Calculated with PBE in GPAW 26.7.0, the defect formation energy and maximum gap near the Fermi level of 7 point defects in crystals that contain tin are set out below.

```
crystal	crystal structure	defect	defect formation energy (eV)	max. gap near the Fermi level (eV)
ZnSnP2	P-4m2	Zn-on-Sn antisite, cell of 32 atoms	1.0	0.43
SnO2	Cmmm	O vacancy (site 2 of 2), −2.4% biaxial strain in the (110) plane, cell of 23 atoms	4.0	1.33
Ge3Sn3N8	Pm	N vacancy (site 5 of 8), cell of 27 atoms	1.8	0.55
Si3Sn2C5	Cm	Si-on-Sn antisite (site 1 of 2), cell of 30 atoms	-2.0	1.21
Mg4SiSnO8	F-43m	O interstitial, cell of 29 atoms	1.7	2.56
ZrGeSn2O8	I-4	Sn vacancy (4-fold site), cell of 23 atoms	10.2	1.53
CdSnO3	R-3	Sn vacancy, cell of 29 atoms	10.4	0.41
```

The defect formation energy ranges from −2.0 eV for the Si-on-Sn antisite in Si3Sn2C5 to 10.4 eV for the Sn vacancy in CdSnO3. There is no evident connection here between defect formation energy and maximum gap near the Fermi level. The defect formation energy of the Sn vacancy in ZrGeSn2O8, 10.2 eV, is close to that of the Sn vacancy in CdSnO3, 10.4 eV. Their maximum gaps near the Fermi level, however, are 1.53 eV and 0.41 eV. Averaged over the 4 crystals that contain oxygen, the defect formation energy is 6.6 eV. For the others the mean is 0.3 eV. Only neutral defects are included, and their energies are stated relative to the pure elements as the source and sink of atoms.